Crystals of space group R-3m that contain selenium: calculated band gap and lattice parameter a

Listed below are 11 crystals of space group R-3m that contain selenium together with their band gap and lattice parameter a. These values were obtained from calculations with AM05 performed in SIESTA 5.4.2.

| crystal | band gap (eV) | a (Å) |
|---|---|---|
| K6SeC | 0.00 | 5.35 |
| Na6SeC | 0.00 | 4.73 |
| Pb2TeSe | 0.62 | 4.48 |
| Pb2SeS | 0.40 | 4.28 |
| YTlSe2 | 1.21 | 4.14 |
| Li6SeC | 0.24 | 4.09 |
| LuTlSe2 | 1.00 | 4.06 |
| ZnPbSe2 | 0.00 | 4.02 |
| Li4Tl2SeC | 0.00 | 3.99 |
| ScTlSe2 | 0.55 | 3.93 |
| Ge2SeS | 0.00 | 3.90 |

Among these crystals, Ge2SeS had the smallest lattice parameter a (3.90 Å) and K6SeC the largest (5.35 Å). The values in the table gave no indication that the lattice parameter a depended on the band gap in a systematic way. Averaged over the 4 crystals that contain carbon, the lattice parameter a was 4.54 Å, compared with 4.12 Å for the remaining crystals.